### Calculated change in volume per atom and distance to the site's neighbours of point defects in crystals that contain chlorine

Listed here are the change in volume per atom and distance to the site's neighbours of 11 point defects in crystals that contain chlorine, each value calculated with SevenNet-0+D3(BJ) in SevenNet 0.13.0.

<table>
<tr><th>crystal</th><th>crystal structure</th><th>defect</th><th>change in volume (%)</th><th>mean distance to neighbours (Å)</th></tr>
<tr><td>MgZnCl4</td><td>P-4m2</td><td>Li-doped, cell of 24 atoms</td><td>−2.1</td><td>2.34</td></tr>
<tr><td>ScCl3</td><td>R-3</td><td>25% Zr</td><td>−1.6</td><td>2.51</td></tr>
<tr><td>RbNiCl3</td><td>P6_3/mmc</td><td>Cu-doped, cell of 30 atoms</td><td>−0.2</td><td>2.46</td></tr>
<tr><td>MgCl2</td><td>R-3m</td><td>3.12% Se, +2% biaxial strain in the (0001) plane</td><td>−0.1</td><td>2.64</td></tr>
<tr><td>CsMgCl3</td><td>P6_3/mmc</td><td>S-doped, cell of 30 atoms</td><td>0.7</td><td>2.51</td></tr>
<tr><td>Cs3P2Cl9</td><td>P-3m1</td><td>As-doped, cell of 28 atoms</td><td>0.8</td><td>2.46</td></tr>
<tr><td>CsCl</td><td>rock salt</td><td>S-doped, cell of 32 atoms</td><td>0.9</td><td>3.35</td></tr>
<tr><td>CdCl2</td><td>R-3m</td><td>14.3% Sb</td><td>1.5</td><td>2.72</td></tr>
<tr><td>Bi2BrClO2</td><td>Imma</td><td>Pb-doped, cell of 24 atoms</td><td>1.6</td><td>2.51</td></tr>
<tr><td>K4BrCl3</td><td>R-3m</td><td>Te-doped, cell of 32 atoms</td><td>1.9</td><td>3.32</td></tr>
<tr><td>LaClO</td><td>P4/nmm</td><td>Te-doped, cell of 24 atoms</td><td>2.1</td><td>3.53</td></tr>
</table>

The change in volume per atom of Te-doped LaClO, 2.1 %, is the largest in the table, and that of Li-doped MgZnCl4, −2.1 %, is the smallest. As a rule, the change in volume per atom and the distance to the site's neighbours rise together in this table, though not in every case.

One deviation concerns As-doped Cs3P2Cl9 and ScCl3 with 25% Zr: with 0.8 % against −1.6 %, As-doped Cs3P2Cl9 has the larger change in volume per atom, yet its distance to the site's neighbours, 2.46 Å, is smaller than the 2.51 Å of ScCl3 with 25% Zr. Averaged over the 3 crystals that contain magnesium, the change in volume per atom is −0.5 %. For the rest it is 0.9 %.